Calculated values of the density of states near the Fermi level, change in volume per atom and distance to the site's neighbours for 10 point defects in crystals that contain nitrogen are summarized below. The calculations used r2SCAN as implemented in VASP 6.6.1.

```
crystal,crystal structure,defect,DOS within 0.4 eV of the Fermi level (states/eV per atom),change in volume (%),mean distance to neighbours (Å)
TaNb3N4,Pmm2,8.33% V,0.195,-1.11,2.18
ZrTiN2,P-6m2,25% Ta,0.354,-1.66,2.19
ZrHfN2,Pmma,25% W,0.325,-2.02,2.23
Ta3VW2N6,Pmm2,16.7% O,0.463,0.91,2.27
Zr2Hf3N5,Immm,20% C,0.281,1.72,2.28
Ti2InN,P6_3/mmc,"S-doped, cell of 32 atoms",0.525,3.11,2.29
ZrN,rock salt,25% C,0.282,2.02,2.31
Zr3NbN4,I4/mmm,6.25% O,0.375,0.24,2.38
ZrHf4NbN6,P3m1,8.33% Pb,0.302,2.72,2.48
ZrHf6N7,C2/m,14.3% Cl,0.266,7.87,2.62
```

The values of the change in volume per atom span a range between ZrHfN2 with 25% W, at −2.02 %, and ZrHf6N7 with 14.3% Cl, at 7.87 %. The distance to the site's neighbours and the change in volume per atom broadly rise together: a larger distance to the site's neighbours usually goes with a larger change in volume per atom. An example that departs from the trend is ZrHfN2 with 25% W. Its distance to the site's neighbours of 2.23 Å lies above the 2.18 Å of TaNb3N4 with 8.33% V, yet its change in volume per atom is smaller: −2.02 % against −1.11 %.